Crystals with the fcc structure: lattice parameter a and Young's modulus

UPET 0.3.1 calculations at the PET-MAD-S 1.6 level gave the lattice parameter a and Young's modulus of the 15 crystals with the fcc structure listed here.

```
crystal   a (Å)  Young's modulus (GPa)
Ca       5.5666                     27
Y        5.1064                     45
Lu       4.8353                     37
Zr       4.5549                     46
Mg       4.5084                     42
Hf       4.4798                     74
Li       4.3777                     21
Ga       4.1465                      4
Pt       3.9507                     83
Pd       3.9053                    110
Re       3.8918                    474
Ir       3.8525                    447
Rh       3.8031                    367
Cu       3.5791                    119
Fe       3.3988                    374
```

The Young's modulus tends to be lower where the lattice parameter a is larger. One exception: Y has a larger lattice parameter a than Ga (5.1064 Å against 4.1465 Å), while its Young's modulus is higher (45 GPa against 4 GPa). Another pair runs against the tendency: Zr has the larger lattice parameter a (4.5549 Å, against 4.3777 Å for Li) but the higher Young's modulus (46 GPa, against 21 GPa).